For 12 cadmium vacancies, the table gives the outward shift of the neighbours and maximum shift of a host atom as calculated with PBE in the unnamed plane-wave code.

| crystal | crystal structure | defect | mean outward shift of neighbours (Å) | max. shift of a host atom (Å) |
|---|---|---|---|---|
| Zn3Cd2PbSe6 | Cm | Cd vacancy (site 2 of 2), cell of 35 atoms | −0.40 | 1.164 |
| Cd6TeSe4S | P3m1 | Cd vacancy (site 6 of 6), cell of 35 atoms | −0.08 | 0.138 |
| Cd4SeS3 | Pmm2 | Cd vacancy (next to 4 S), cell of 31 atoms | −0.03 | 0.082 |
| Cd2SeS | Pm | Cd vacancy (site 2 of 8), cell of 31 atoms | 0.01 | 0.098 |
| MgCd4Te4S | Cm | Cd vacancy (site 1 of 4), cell of 29 atoms | −0.17 | 0.237 |
| Cd2GeSnO6 | R3 | Cd vacancy (site 2 of 2), cell of 39 atoms | 0.09 | 0.133 |
| CdHgSeS | P3m1 | Cd vacancy, cell of 35 atoms | −0.08 | 0.235 |
| Cd8Au5 | I-43m | Cd vacancy (11-fold site), cell of 25 atoms | −0.15 | 0.488 |
| CdCu2SnS4 | I-42m | Cd vacancy, cell of 31 atoms | −0.13 | 0.136 |
| Be3CdTe2S2 | R3m | Cd vacancy, cell of 31 atoms | −0.16 | 0.221 |
| Cd2TeSe | P-4m2 | Cd vacancy, cell of 31 atoms | −0.20 | 0.322 |
| Zn3CdO4 | P3m1 | Cd vacancy (site 2 of 2), cell of 47 atoms | 0.06 | 0.223 |

In most cases, a crystal whose outward shift of the neighbours is larger has a smaller maximum shift of a host atom. The Cd vacancy in Zn3CdO4 and the Cd vacancy in CdCu2SnS4 run against this tendency. The Cd vacancy in Zn3CdO4 has the larger outward shift of the neighbours, 0.06 Å against −0.13 Å, but its maximum shift of a host atom, 0.223 Å, is larger than the 0.136 Å of the Cd vacancy in CdCu2SnS4.